Maximum shift of a host atom and outward shift of the neighbours in a set of point defects in crystals that contain aluminium

This table collects PBEsol results for the maximum shift of a host atom and outward shift of the neighbours of 11 point defects in crystals that contain aluminium. I performed the calculations with VASP.

```json
[
  {"crystal": "Y2Al3N5", "crystal structure": "R-3m", "defect": "Y vacancy, cell of 39 atoms", "max. shift of a host atom (Å)": 0.12, "mean outward shift of neighbours (Å)": 0.08},
  {"crystal": "AlGaMo6", "crystal structure": "Pm-3", "defect": "Mo-on-Al antisite, cell of 32 atoms", "max. shift of a host atom (Å)": 0.02, "mean outward shift of neighbours (Å)": 0.01},
  {"crystal": "AlPt", "crystal structure": "CsCl type", "defect": "Al-on-Pt antisite, cell of 32 atoms", "max. shift of a host atom (Å)": 0.19, "mean outward shift of neighbours (Å)": 0.09},
  {"crystal": "AlGa3O6", "crystal structure": "R3", "defect": "Ga vacancy (site 2 of 3), cell of 39 atoms", "max. shift of a host atom (Å)": 0.29, "mean outward shift of neighbours (Å)": 0.14},
  {"crystal": "AlIn2P2N", "crystal structure": "P3m1", "defect": "Al vacancy, cell of 23 atoms", "max. shift of a host atom (Å)": 2.18, "mean outward shift of neighbours (Å)": -0.63},
  {"crystal": "Al2Ga3InSb6", "crystal structure": "P3m1", "defect": "Al vacancy (site 1 of 2), cell of 35 atoms", "max. shift of a host atom (Å)": 0.46, "mean outward shift of neighbours (Å)": -0.34},
  {"crystal": "Al3Ga2Sb2As3", "crystal structure": "R3m", "defect": "As vacancy (site 3 of 3), cell of 29 atoms", "max. shift of a host atom (Å)": 1.06, "mean outward shift of neighbours (Å)": -0.40},
  {"crystal": "AlGa4Sb5", "crystal structure": "R3m", "defect": "Ga-on-Sb antisite (site 5 of 5), cell of 30 atoms", "max. shift of a host atom (Å)": 0.20, "mean outward shift of neighbours (Å)": -0.18},
  {"crystal": "LuAlNiRe", "crystal structure": "F-43m", "defect": "Ni-on-Lu antisite, cell of 32 atoms", "max. shift of a host atom (Å)": 0.28, "mean outward shift of neighbours (Å)": -0.18},
  {"crystal": "Al2BAs3", "crystal structure": "P3m1", "defect": "Al vacancy (site 2 of 2), cell of 23 atoms", "max. shift of a host atom (Å)": 0.35, "mean outward shift of neighbours (Å)": -0.28},
  {"crystal": "TaAl7CuMo2", "crystal structure": "Cm", "defect": "Mo vacancy (next to 9 Al and 3 Cu), cell of 32 atoms", "max. shift of a host atom (Å)": 0.23, "mean outward shift of neighbours (Å)": -0.04}
]
```

Across the table, the maximum shift of a host atom and the outward shift of the neighbours broadly move in opposite directions. An exception is found for the Ga vacancy in AlGa3O6 and the Mo-on-Al antisite in AlGaMo6: the maximum shift of a host atom of the Ga vacancy in AlGa3O6 is larger (0.29 Å against 0.02 Å), yet its outward shift of the neighbours is larger (0.14 Å against 0.01 Å). The Ga vacancy in AlGa3O6 shows the largest outward shift of the neighbours in the table, 0.14 Å, while the Al vacancy in AlIn2P2N shows the smallest, -0.63 Å.